We ran PBEsol calculations in Quantum ESPRESSO on 7 point defects in crystals that contain zirconium and collected their defect formation energy and maximum gap near the Fermi level in the table below.

| crystal | crystal structure | defect | defect formation energy (eV) | max. gap near the Fermi level (eV) |
|---|---|---|---|---|
| Ba2ZrSnO6 | P4/mmm | O vacancy (next to 2 Zr), cell of 29 atoms | 6.53 | 2.869 |
| Zr3HfO8 | Amm2 | Li interstitial, cell of 25 atoms | 1.62 | 3.727 |
| ZrHfGe2O8 | I-4 | Zr-on-Ge antisite (site 2 of 2), cell of 24 atoms | −4.61 | 4.112 |
| Zr3GeO8 | Cmmm | Zr vacancy (site 1 of 2), cell of 23 atoms | 15.97 | 2.508 |
| ZrHfO4 | P2_1 | Zr-on-Hf antisite, cell of 24 atoms | 0.35 | 3.982 |
| ZrTiMn2O6 | R3 | Zr vacancy, cell of 39 atoms | 6.48 | 0.403 |
| BaSrZrTiO6 | F-43m | O interstitial, cell of 31 atoms | 3.40 | 0.350 |

No crystal in the table has a maximum gap near the Fermi level above that of the Zr-on-Ge antisite in ZrHfGe2O8 (4.112 eV) or below that of the O interstitial in BaSrZrTiO6 (0.350 eV). Crystals with a higher defect formation energy tend to have a smaller maximum gap near the Fermi level, though this is a tendency and not a strict rule. Take the O vacancy in Ba2ZrSnO6 (defect formation energy 6.53 eV, maximum gap near the Fermi level 2.869 eV) and the O interstitial in BaSrZrTiO6 (defect formation energy 3.40 eV, maximum gap near the Fermi level 0.350 eV). The first has the higher defect formation energy, but its maximum gap near the Fermi level is larger, which goes against the trend. The mean maximum gap near the Fermi level is 3.940 eV among the 3 crystals that contain hafnium and 1.532 eV among the rest. Although the O vacancy in Ba2ZrSnO6 and the Zr vacancy in ZrTiMn2O6 are close in defect formation energy (6.53 eV and 6.48 eV), they are well apart in maximum gap near the Fermi level (2.869 eV and 0.403 eV).